Calculated ionisation energy, electron affinity and band gap of films with (110) faces

The table below gives ionisation energy, electron affinity and band gap for 14 films with (110) faces, calculated with HSE06@PBE using GPAW. The structures used here are not relaxed with the same method. They were relaxed earlier with LDA.

| crystal | crystal structure | film | ionisation energy (eV) | electron affinity (eV) | band gap (eV) |
|---|---|---|---|---|---|
| BP(110) | – | 8 Å, P at the surface | 6.083 | 4.793 | 1.29 |
| MgCd3O4(110) | – | 14 Å, Mg at the surface | 6.233 | 4.755 | 1.48 |
| In2Si2O7(110) | C2/m | 10.3 Å | 8.665 | 4.294 | 4.37 |
| ZnSnP2(110) | I-42d | 7.9 Å | 5.561 | 4.276 | 1.29 |
| AgGaS2(110) | I-42d | 7.9 Å | 6.744 | 3.880 | 2.86 |
| InP(110) | – | 12 Å, P at the surface | 5.559 | 3.771 | 1.79 |
| In3AsP2(110) | – | 12 Å, As at the surface | 5.294 | 3.650 | 1.64 |
| MgZnO2(110) | P4/mmm | 8.4 Å | 5.791 | 2.646 | 3.15 |
| ZrO2(110) | I4_1/amd | 4.2 Å | 6.476 | 1.708 | 4.77 |
| SrO(110) | rock salt | 5.4 Å | 4.023 | 1.552 | 2.47 |
| CaO(110) | rock salt | 13.3 Å | 4.850 | 1.196 | 3.65 |
| RbBr(110) | CsCl type | 11.2 Å | 6.048 | 1.121 | 4.93 |
| SrF2(110) | fluorite | 8.0 Å | 8.345 | 0.782 | 7.56 |
| CaF2(110) | fluorite | 9.4 Å | 8.411 | 0.778 | 7.63 |

The electron affinity ranges from 0.778 eV for CaF2(110) to 4.793 eV for BP(110). Across the table, a larger electron affinity tends to go with a smaller band gap. In2Si2O7(110) and In3AsP2(110) go against this tendency. In2Si2O7(110) has the larger electron affinity of the two (4.294 eV against 3.650 eV), yet its band gap (4.37 eV) is larger than that of In3AsP2(110) (1.64 eV). In2Si2O7(110) (4.294 eV) and ZnSnP2(110) (4.276 eV) are close in electron affinity, but their band gaps differ clearly, at 4.37 eV and 1.29 eV.